Each of the 10 crystals with the Heusler structure in the table was calculated with PBEsol using GPAW, and the columns give their Fermi velocity, density of states near the Fermi level and formation energy.

\begin{tabular}{lrrr}
\hline
crystal & mean Fermi velocity (×10⁵ m/s) & DOS within 0.2 eV of the Fermi level (states/eV per atom) & formation energy (eV/atom) \\
\hline
NiCu2Sn & 7.6 & 0.4 & 0.003 \\
LiPt2Ge & 5.9 & 0.5 & -0.539 \\
LuMgHg2 & 9.7 & 0.3 & -0.498 \\
AlFe2Si & 3.2 & 0.8 & -0.527 \\
AlIr2W & 2.7 & 1.4 & -0.100 \\
LiTiAg2 & 3.0 & 1.0 & 0.027 \\
LiMg2Pt & 8.1 & 0.4 & -0.585 \\
CdAg2Sn & 10.8 & 0.3 & 0.038 \\
CuPd2Sn & 9.1 & 0.4 & -0.423 \\
Li2AgBi & 7.3 & 0.3 & -0.351 \\
\hline
\end{tabular}

The highest Fermi velocity in the table belongs to CdAg2Sn (10.8 ×10⁵ m/s), the lowest to AlIr2W (2.7 ×10⁵ m/s). On the whole, the density of states near the Fermi level is lower where the Fermi velocity is higher.

CuPd2Sn and Li2AgBi show that the rule can fail. The Fermi velocity is higher for CuPd2Sn (9.1 ×10⁵ m/s) than for Li2AgBi (7.3 ×10⁵ m/s), whereas the density of states near the Fermi level is higher for CuPd2Sn (0.4 states/eV per atom) than for Li2AgBi (0.3 states/eV per atom). The mean Fermi velocity is 9.2 ×10⁵ m/s for the 3 crystals that contain tin and 5.7 ×10⁵ m/s for all other crystals in the table.